The values of maximum shift of a host atom and outward shift of the neighbours shown here for 11 point defects in crystals that contain cadmium come from MACE-MPA-0 calculations carried out in MACE 0.3.16.

```
crystal     crystal structure                                               defect  max. shift of a host atom (Å)  mean outward shift of neighbours (Å)
Al2Cd3SnO8                 Cm            O vacancy (site 8 of 8), cell of 27 atoms                           0.31                                  0.27
CdBiClO2                    –                  Bi vacancy, sheet, cell of 19 atoms                           2.23                                  0.24
AlInCdO4                  R3m                         Al vacancy, cell of 27 atoms                           0.29                                  0.22
Zn5CdO6                  P3m1           Zn vacancy (site 3 of 5), cell of 47 atoms                           0.42                                  0.18
CdPbTeSe                  R3m                  Te-on-Se antisite, cell of 28 atoms                           0.13                                  0.10
In2CdO4                spinel                  Cd-on-In antisite, cell of 28 atoms                           0.13                                  0.10
ScInCdO4                 Imma                  In-on-Sc antisite, cell of 28 atoms                           0.06                                  0.06
ZnCdO2                   P3m1  O vacancy (next to 1 Cd and 3 Zn), cell of 31 atoms                           0.52                                 −0.08
MgAl4CdO8               F-43m  O vacancy (next to 3 Al and 1 Cd), cell of 27 atoms                           0.67                                 −0.12
ZnCdC2O6                  R-3                  Zn-on-Cd antisite, cell of 40 atoms                           0.14                                 −0.13
Cd3Se2S                    Cm           Cd vacancy (site 1 of 6), cell of 35 atoms                           0.23                                 −0.18
```

Set against each other, the outward shift of the neighbours and the maximum shift of a host atom of these crystals show no clear connection.